The values in the table below are the distance to the site's neighbours and change in volume per atom of 11 point defects in crystals that contain tungsten, calculated with CHGNet 0.3.0 using the chgnet package.

| crystal | crystal structure | defect | mean distance to neighbours (Å) | change in volume (%) |
|---|---|---|---|---|
| IrWO4 | I4_1md | 25% Sb | 2.1891 | 3.882 |
| TiW | Cmmm | 12.5% Hf | 2.8407 | 1.938 |
| W2MoN3 | Amm2 | 6.67% P, +1% biaxial strain in the (001) plane | 2.3504 | 1.823 |
| WMo3N4 | P-3m1 | Sb-doped, cell of 32 atoms | 2.3332 | 1.127 |
| WO3 | P-42_1m | 4.17% N | 1.7861 | 0.567 |
| Li2HfWO6 | R3 | Sc-doped, cell of 40 atoms | 2.1162 | 0.287 |
| Fe2W | P6_3/mmc | 12.5% Mn | 2.3552 | 0.282 |
| PdIr2W | P-6m2 | Pt-doped, +0.75% biaxial strain in the (0001) plane, cell of 36 atoms | 2.7857 | 0.112 |
| RuWO4 | Cmmm | 6.25% N, −2% biaxial strain in the (010) plane | 1.8922 | -0.271 |
| W | bcc | 3.12% Co | 2.7098 | -0.499 |
| LiNbWO6 | R3 | Zn-doped, cell of 36 atoms | 2.2014 | -0.509 |

- I looked for a link between the distance to the site's neighbours and the change in volume per atom, but within this table there is none that stands out.
- With a distance to the site's neighbours of 2.1891 Å, IrWO4 with 25% Sb is almost level with Zn-doped LiNbWO6 at 2.2014 Å, but the change in volume per atom is 3.882 % for IrWO4 with 25% Sb and -0.509 % for Zn-doped LiNbWO6.
- No crystal in the table has a change in volume per atom above that of IrWO4 with 25% Sb, which is 3.882 %, or below that of Zn-doped LiNbWO6, which is -0.509 %.